For 7 crystals that contain cadmium, the table gives the minimum direct gaps obtained from r2SCAN+SOC calculations in the unnamed code. The crystal structures had been relaxed with HSE06 before these calculations. The mean atomic mass is not a calculated result but follows from the formula.

```
crystal,structure,minimum direct gap (eV),mean atomic mass (u)
InCdAgSe3,Cm,0.197,95.34
ZnCd2Hg2S5,Cm,0.847,85.17
Cd2SiSnP4,I-4,1.584,61.94
Cd4HgTe4Se,Imm2,0.411,123.96
CdSiN2,Pna2_1,2.537,42.13
ZnCd4Te4Se,I-4m2,0.844,110.44
Mg2Cd3Te3Se2,Cm,1.471,92.66
```

Where the mean atomic mass is higher, the minimum direct gap is usually smaller. An exception is Cd4HgTe4Se against InCdAgSe3: Cd4HgTe4Se has the higher mean atomic mass of the two (123.96 u against 95.34 u), yet its minimum direct gap of 0.411 eV is larger than that of InCdAgSe3 (0.197 eV). The largest minimum direct gap in the table belongs to CdSiN2 (2.537 eV), the smallest to InCdAgSe3 (0.197 eV). Averaged over the 4 crystals that contain selenium, the minimum direct gap comes to 0.731 eV. For the others the mean is 1.656 eV.